Calculated change in volume per atom, maximum gap near the Fermi level and distance to the site's neighbours of 9 point defects in crystals that contain boron (r2SCAN, VASP).

| crystal | crystal structure | defect | change in volume (%) | max. gap near the Fermi level (eV) | mean distance to neighbours (Å) |
|---|---|---|---|---|---|
| Al4BSbAs4 | Cm | 25% Zn | −1.427 | 0.33 | 2.454 |
| Ga2InBP4 | Pmm2 | 12.5% Zn | −0.451 | 0.56 | 2.313 |
| B3As2P | Imm2 | Se-doped, cell of 30 atoms | 0.216 | 1.27 | 2.119 |
| BAs | zinc blende | 6.25% Te | 1.904 | 1.33 | 2.237 |
| Al2B3N5 | Cm | 20% C | 1.831 | 1.76 | 1.563 |
| LuScB2S6 | R-3 | Y-doped, cell of 40 atoms | 0.670 | 2.00 | 2.744 |
| ScBO3 | R-3c | 8.33% N | 1.199 | 2.13 | 1.439 |
| BPS4 | I-4 | Hg-doped, cell of 30 atoms | 6.085 | 2.69 | 2.475 |
| AlBN2 | R3m | Ga-doped, cell of 28 atoms | 0.724 | 3.75 | 1.873 |

On the whole, the change in volume per atom is larger where the maximum gap near the Fermi level is larger. Compared with BAs with 6.25% Te, Ga-doped AlBN2 has the larger maximum gap near the Fermi level (3.75 eV against 1.33 eV), yet its change in volume per atom of 0.724 % is smaller than the 1.904 % of BAs with 6.25% Te.